# Calculated density and mean nearest-neighbour distance of crystals of space group C2/m

Below are 12 crystals of space group C2/m. Their density and mean nearest-neighbour distance were calculated with PET-MAD-S 1.6. The program was UPET. The mean atomic mass comes from the formula alone. No calculation was needed for it.

```
crystal,density (g/cm³),mean atomic mass (u),mean nearest-neighbour distance (Å)
K4AgAuSb2,4.3,88,3.1303
Nb3Mo5,9.5,95,2.7511
Zn3Sb2S2Cl8,3.6,52,2.4575
MgGeO3,4.4,29,1.7988
HfRu3N4,10.9,67,2.1405
Zr8CN7,7.1,52,2.2934
AgSbS3,4.2,65,2.4046
Hf2Ti3N5,9.0,57,2.1428
W5Se8,10.0,119,2.5135
Hf4Ta2NbC7,12.6,89,2.2588
Ti2NbVN4,6.4,37,2.0850
K4AgAuAs2,4.3,76,2.9631
```

No crystal in the table has a mean nearest-neighbour distance above that of K4AgAuSb2, which is 3.1303 Å. No crystal has one below that of MgGeO3, which is 1.7988 Å. The mean nearest-neighbour distance and the mean atomic mass tend to rise together. There may be exceptions. The tendency does not hold for Zn3Sb2S2Cl8 and HfRu3N4. The mean nearest-neighbour distance of Zn3Sb2S2Cl8 is 2.4575 Å, that of HfRu3N4 is 2.1405 Å. The mean atomic mass of Zn3Sb2S2Cl8 is 52 u, that of HfRu3N4 is 67 u, so it is lower for Zn3Sb2S2Cl8.